## Crystals that contain arsenic: density, band gap, formation energy and minimum optical phonon frequency

What follows is a table of 13 crystals that contain arsenic together with their density, band gap, formation energy and minimum optical phonon frequency. The values are not measured but calculated, using PBEsol as implemented in the unnamed plane-wave code.

| crystal | structure | density (g/cm³) | band gap (eV) | formation energy (eV/atom) | min. optical phonon at Γ (cm⁻¹) |
|---|---|---|---|---|---|
| BaLa3As3S | P-6m2 | 4.986 | 0.8 | -1.3868 | 40.0 |
| Hf4BiAsP2 | P-6m2 | 11.294 | 0.0 | -1.0746 | 76.1 |
| Ca3Ag3As2P | P-6 | 5.735 | 0.0 | -0.8131 | 80.5 |
| Ti2V2Si4As3P | I4mm | 5.435 | 0.0 | -0.6313 | 132.6 |
| Al6As5P | P3m1 | 3.502 | 1.5 | -0.4510 | 44.2 |
| AlGaInAs3 | Imm2 | 4.938 | 0.5 | -0.3015 | 56.2 |
| Al2In4As3P3 | Cm | 4.622 | 0.7 | -0.2877 | 42.8 |
| Al6Sb3As2P | Pm | 3.856 | 0.5 | -0.2574 | 47.9 |
| Ga6AsPN4 | P3m1 | 5.619 | 0.0 | -0.2507 | 43.8 |
| Ga3SbAsP | Imm2 | 5.125 | 0.3 | -0.2331 | 56.7 |
| Ga4SbAs3 | Amm2 | 5.376 | 0.0 | -0.2312 | 44.7 |
| Zn2Ni2AsP | P4mm | 7.502 | 0.0 | -0.1364 | 93.7 |
| TaGaCd2As4 | Pmm2 | 6.302 | 0.0 | 0.0285 | 29.8 |

Of the crystals listed, Hf4BiAsP2 has the highest density, 11.294 g/cm³, and Al6As5P the lowest, at 3.502 g/cm³. A tendency can be seen between the two properties, in that a larger band gap usually comes with a lower density. Compare BaLa3As3S and Al6Sb3As2P. Although the band gap of BaLa3As3S is larger (0.8 eV against 0.5 eV), its density (4.986 g/cm³) is higher than the 3.856 g/cm³ of Al6Sb3As2P. Averaged over the 4 crystals that contain aluminium, the density comes to 4.229 g/cm³, compared with 6.375 g/cm³ for the remainder. Calculations with PBEsol commonly underestimate band gaps compared with measurement. These results do not establish that each crystal can be made, since calculations of this kind cannot show that. Some of the crystals exist only on paper.